### Table of density and volume per atom for crystals of four elements

The table below lists 17 crystals of four elements. For each crystal it gives the density and volume per atom. All values were calculated with MACE-MPA-0+D3(BJ) in MACE 0.3.16.

```
crystal       structure  density (g/cm³)  volume per atom (Å³)
Li3AuH4O4            Cm             4.40                  8.99
Zr3Hf3Si2O16         C2             7.20                 10.77
Mg2Zn5CdO8           Pm             5.08                 12.57
CaSbAsO6           P312             4.88                 12.58
MgZnCdO3             Cm             5.19                 13.34
La2ScInO6        P2_1/c             6.46                 13.71
K2NbBiO6          Fm-3m             5.60                 14.11
HfSnPb2O6          P4mm             9.49                 14.14
La2YScO6             Cm             5.83                 14.45
Zr2Si3GeO12          P2             3.33                 14.73
YScIn2N4           P3m1             5.53                 15.74
ZrHfSn2S8          C2/m             4.62                 22.89
Mg3ZnSi4As8          P1             3.84                 22.99
GaInAsP            Pmm2             4.96                 24.33
CdHgSeS            Pmm2             6.41                 27.45
MgZn2CdTe4           Pm             5.15                 31.38
CdPbTeSe           P3m1             5.82                 37.52
```

Let us start with the density. HfSnPb2O6 has the highest density in the table, at 9.49 g/cm³. Zr2Si3GeO12 has the lowest, at 3.33 g/cm³. The density and the volume per atom do not follow each other in any clear way. Knowing one does not tell you the other in this table.

To find the density in g/cm³, start with the mean atomic mass in u. Divide it by the volume per atom in Å³. Then multiply by 1.6605. The table contains 3 crystals that contain hafnium. For these, the mean density comes to 7.10 g/cm³. For all others it comes to 5.18 g/cm³. The density hardly differs between La2ScInO6 (6.46 g/cm³) and CdHgSeS (6.41 g/cm³). The volume per atom differs clearly: 13.71 Å³ for La2ScInO6, 27.45 Å³ for CdHgSeS.